## Band gap and ionisation energy of sheets that contain selenium

The table below lists the band gap and ionisation energy of 9 sheets that contain selenium, all calculated with LDA in SIESTA 5.4.2.

```
crystal	form	band gap (eV)	ionisation energy (eV)
Y2Se3	single layer	1.991	6.9
GaIn2Se2S	single layer	1.869	6.1
In3Se2S	single layer	1.826	6.2
Ge2SeS	single layer	1.057	4.6
PtSe2	turned 180°, Se over Se	0.827	5.7
Ti2Tl2AsPSe10	2 layers	0.714	5.8
Bi2Se3	2 layers	0.434	5.9
PtSeS	2 layers	0.372	5.3
NaSbTeSe	single layer	0.319	4.9
```

Crystals with a larger band gap mostly have a higher ionisation energy as well. Ge2SeS and Bi2Se3 go against this. Although Ge2SeS has the larger band gap of the two, 1.057 eV against 0.434 eV, its ionisation energy is lower, 4.6 eV against 5.9 eV. The ionisation energy spans from 4.6 eV for Ge2SeS to 6.9 eV for Y2Se3.